## Calculated density, lattice parameter c and band gap for crystals of space group Pmn2_1 that contain nitrogen

For 16 crystals of space group Pmn2_1 that contain nitrogen, the density, lattice parameter c and band gap given below were calculated with PBEsol using VASP 6.6.1. A band gap from PBEsol is typically smaller than the measured one.

```
crystal,density (g/cm³),c (Å),band gap (eV)
TaVCN,10.80,4.98,0.0
Zn3MoN4,6.02,5.29,2.1
ScGaN2,4.69,5.13,2.8
Ga3InN4,6.42,5.32,1.0
GaInSbN,6.92,5.29,0.0
InBN2,6.51,4.67,1.1
GaBSbN,6.13,5.70,0.0
GaBPN,4.49,5.27,0.9
Al3InN4,4.52,5.19,2.0
B2PN,3.23,4.72,0.2
GaBAsN,5.60,5.42,0.3
HfMoN,12.10,4.87,0.0
InAlN2,5.54,5.29,1.0
AlGaPN,3.88,5.66,0.0
ScInN2,5.26,4.92,1.5
TiSiN,4.16,5.09,0.0
```

In this table, the density and the band gap show no clear relation. Along GaBPN 0.9 eV, GaBAsN 0.3 eV, GaBSbN 0.0 eV, where one element is replaced by the next in its group, the band gap drops step by step.